## Films that contain cobalt: density of states near the Fermi level, work function and maximum atomic spin moment

The density of states near the Fermi level, work function and maximum atomic spin moment given here for 8 films that contain cobalt are computed values. They come from WC calculations carried out with SIESTA 5.4.2. The crystal structures were relaxed beforehand with PBE.

| crystal | crystal structure | film | DOS within 0.2 eV of the Fermi level (states/eV per atom) | work function (eV) | max. spin moment of an atom (μB) |
|---|---|---|---|---|---|
| ZnCo(10-10) | NiAs type | 4.5 Å | 1.0 | 4.50 | 1.54 |
| FeCoB2(100) | Pmn2_1 | 9.0 Å | 0.6 | 4.94 | 2.24 |
| Co2PdPt(110) | Pmmm | 4.4 Å | 1.4 | 5.22 | 2.03 |
| CoAg(11-20) | R-3m | 4.1 Å | 1.2 | 4.14 | 1.99 |
| Al2CoCuRu2(100) | Cmmm | 4.1 Å | 1.1 | 4.47 | 1.48 |
| FeCo(110) | CsCl type | 10.0 Å | 0.6 | 4.72 | 2.90 |
| ScTaCo2(110) | P4/mmm | 6.5 Å | 0.8 | 3.56 | 0.54 |
| CoNi3Pd2(010) | Amm2 | 7.5 Å | 1.5 | 4.73 | 2.08 |

Of all crystals listed, FeCo(110) has the largest maximum atomic spin moment (2.90 μB). ScTaCo2(110) has the smallest maximum atomic spin moment (0.54 μB). In this table, work function and maximum atomic spin moment mostly rise together. A few crystals may depart from this. The trend does not hold for Co2PdPt(110) and FeCo(110). Co2PdPt(110) has a larger work function than FeCo(110) (5.22 eV and 4.72 eV). Its maximum atomic spin moment of 2.03 μB is still smaller than the 2.90 μB of FeCo(110).